## Films that contain nitrogen: electron affinity, ionisation energy and band gap

In this section I turn to 14 films that contain nitrogen. Their electron affinity, ionisation energy and band gap, as listed below, come from calculations with RPBE that I carried out in VASP 6.6.1. Before these calculations, I relaxed the structures with a different method, PBEsol.

```json
[
  {"crystal": "AlN(10-10)", "crystal structure": "wurtzite", "film": "10.8 Å", "electron affinity (eV)": 2.80, "ionisation energy (eV)": 5.5, "band gap (eV)": 2.70},
  {"crystal": "BN(110)", "crystal structure": "zinc blende", "film": "7.6 Å", "electron affinity (eV)": 3.94, "ionisation energy (eV)": 6.4, "band gap (eV)": 2.50},
  {"crystal": "Ge2N2O(110)", "crystal structure": "Cmc2_1", "film": "19.7 Å", "electron affinity (eV)": 4.31, "ionisation energy (eV)": 6.5, "band gap (eV)": 2.15},
  {"crystal": "ScAlGaN3(010)", "crystal structure": "Imm2", "film": "8.7 Å", "electron affinity (eV)": 2.31, "ionisation energy (eV)": 4.3, "band gap (eV)": 1.98},
  {"crystal": "BaSiN2(001)", "crystal structure": "Cmce", "film": "11.3 Å", "electron affinity (eV)": 1.19, "ionisation energy (eV)": 3.1, "band gap (eV)": 1.92},
  {"crystal": "ScAlN2(10-10)", "crystal structure": "R-3m", "film": "3.5 Å", "electron affinity (eV)": 2.50, "ionisation energy (eV)": 4.2, "band gap (eV)": 1.68},
  {"crystal": "Si3N4(0001)", "crystal structure": "P6_3/m", "film": "4.4 Å", "electron affinity (eV)": 4.46, "ionisation energy (eV)": 5.7, "band gap (eV)": 1.27},
  {"crystal": "Ta3N5(001)", "crystal structure": "Cmcm", "film": "10.2 Å", "electron affinity (eV)": 3.28, "ionisation energy (eV)": 4.5, "band gap (eV)": 1.25},
  {"crystal": "InAlN2(010)", "crystal structure": "Pmc2_1", "film": "17.3 Å", "electron affinity (eV)": 3.91, "ionisation energy (eV)": 5.0, "band gap (eV)": 1.07},
  {"crystal": "Sc3In2N5(010)", "crystal structure": "Immm", "film": "9.1 Å", "electron affinity (eV)": 2.82, "ionisation energy (eV)": 3.8, "band gap (eV)": 1.03},
  {"crystal": "AlIn2P2N(11-20)", "crystal structure": "P3m1", "film": "7.7 Å", "electron affinity (eV)": 4.23, "ionisation energy (eV)": 5.2, "band gap (eV)": 1.01},
  {"crystal": "AlGaAsN(11-20)", "crystal structure": "P3m1", "film": "7.1 Å", "electron affinity (eV)": 4.27, "ionisation energy (eV)": 4.9, "band gap (eV)": 0.62},
  {"crystal": "InN(11-20)", "crystal structure": "wurtzite", "film": "7.1 Å", "electron affinity (eV)": 4.58, "ionisation energy (eV)": 5.2, "band gap (eV)": 0.58},
  {"crystal": "Lu3InN4(010)", "crystal structure": "C2/m", "film": "8.3 Å", "electron affinity (eV)": 2.89, "ionisation energy (eV)": 3.3, "band gap (eV)": 0.37}
]
```

On the whole, crystals with a higher ionisation energy also have a larger electron affinity, although the rule is not without exceptions. A counterexample: AlN(10-10) (ionisation energy 5.5 eV, electron affinity 2.80 eV) and AlGaAsN(11-20) (ionisation energy 4.9 eV, electron affinity 4.27 eV). The ionisation energy of AlN(10-10) is higher, yet its electron affinity is smaller. The mean electron affinity is 2.54 eV for the 3 crystals that contain scandium and 3.62 eV for all the others.